Using PBE+U in VASP, we calculated the maximum atomic spin moment, volume per atom and formation energy of 9 crystals of space group Cmcm, and the results are listed below. The column for mean atomic mass is taken from the formula of each crystal, not from the calculations.

```json
[
  {"crystal": "VMn2BiO6", "max. spin moment of an atom (μB)": 4.58, "mean atomic mass (u)": 46.58, "volume per atom (Å³)": 15.0, "formation energy (eV/atom)": -2.12},
  {"crystal": "V2CuO5", "max. spin moment of an atom (μB)": 0.85, "mean atomic mass (u)": 30.68, "volume per atom (Å³)": 13.5, "formation energy (eV/atom)": -2.01},
  {"crystal": "EuGaSn", "max. spin moment of an atom (μB)": 6.75, "mean atomic mass (u)": 113.46, "volume per atom (Å³)": 28.1, "formation energy (eV/atom)": -0.57},
  {"crystal": "EuAl10Au2", "max. spin moment of an atom (μB)": 6.71, "mean atomic mass (u)": 62.75, "volume per atom (Å³)": 18.2, "formation energy (eV/atom)": -0.20},
  {"crystal": "Gd2Al9Rh3", "max. spin moment of an atom (μB)": 6.93, "mean atomic mass (u)": 61.86, "volume per atom (Å³)": 17.0, "formation energy (eV/atom)": -0.81},
  {"crystal": "HfTlNiF7", "max. spin moment of an atom (μB)": 1.86, "mean atomic mass (u)": 57.45, "volume per atom (Å³)": 14.9, "formation energy (eV/atom)": -3.21},
  {"crystal": "KNa2Mn2O4", "max. spin moment of an atom (μB)": 3.73, "mean atomic mass (u)": 28.77, "volume per atom (Å³)": 15.9, "formation energy (eV/atom)": -1.70},
  {"crystal": "KNaVF5", "max. spin moment of an atom (μB)": 1.89, "mean atomic mass (u)": 26.00, "volume per atom (Å³)": 15.8, "formation energy (eV/atom)": -3.10},
  {"crystal": "RbGd2CuSe4", "max. spin moment of an atom (μB)": 6.87, "mean atomic mass (u)": 97.42, "volume per atom (Å³)": 27.5, "formation energy (eV/atom)": -1.73}
]
```

Crystals with a larger volume per atom tend to have a higher formation energy as well, though there are exceptions. Exceptions exist. Take KNaVF5: its volume per atom, 15.8 Å³, is larger than that of V2CuO5, 13.5 Å³. Yet its formation energy, -3.10 eV/atom, is lower than that of V2CuO5, -2.01 eV/atom. A further exception is RbGd2CuSe4 compared with Gd2Al9Rh3. Its volume per atom is larger, 27.5 Å³ against 17.0 Å³, but its formation energy of -1.73 eV/atom is lower than the -0.81 eV/atom of Gd2Al9Rh3. For formation energy, the extremes are EuAl10Au2 (-0.20 eV/atom), with the highest value, and HfTlNiF7 (-3.21 eV/atom), with the lowest value. A mean formation energy of -2.41 eV/atom applies to the 3 crystals that contain vanadium, against -1.37 eV/atom for all other entries. Keep in mind that a calculation like this cannot show whether each crystal can be made. Some are known only on paper.